### Crystals of space group P31m: maximum zone-centre phonon frequency without LO shift and minimum optical phonon frequency

Below are calculated maximum zone-centre phonon frequency without LO shift and minimum optical phonon frequency for 7 crystals of space group P31m. Method: PBEsol, program: GPAW.

| crystal | max. phonon at Γ, no LO shift (cm⁻¹) | min. optical phonon at Γ (cm⁻¹) |
|---|---|---|
| Hg6TeS5 | 277.6 | 23 |
| Si3Ge6SnPb2 | 344.3 | 38 |
| Ga6SbAs5 | 272.0 | 48 |
| Al2Ga3InAs6 | 360.6 | 52 |
| Si5PbC6 | 875.2 | 156 |
| Si6GeC5 | 803.6 | 175 |
| Si5SnC6 | 860.4 | 187 |

The highest minimum optical phonon frequency belongs to Si5SnC6 (187 cm⁻¹), the lowest to Hg6TeS5 (23 cm⁻¹). On the whole, minimum optical phonon frequency goes up with maximum zone-centre phonon frequency without LO shift: where the maximum zone-centre phonon frequency without LO shift is higher, the minimum optical phonon frequency tends to be higher too. This does not hold for Hg6TeS5 and Ga6SbAs5, though: the maximum zone-centre phonon frequency without LO shift of Hg6TeS5 is higher (277.6 cm⁻¹ compared with 272.0 cm⁻¹), yet its minimum optical phonon frequency is lower than that of Ga6SbAs5 (23 cm⁻¹ compared with 48 cm⁻¹). 3 of the crystals contain carbon. Their minimum optical phonon frequency averages 173 cm⁻¹, while the others come to 40 cm⁻¹.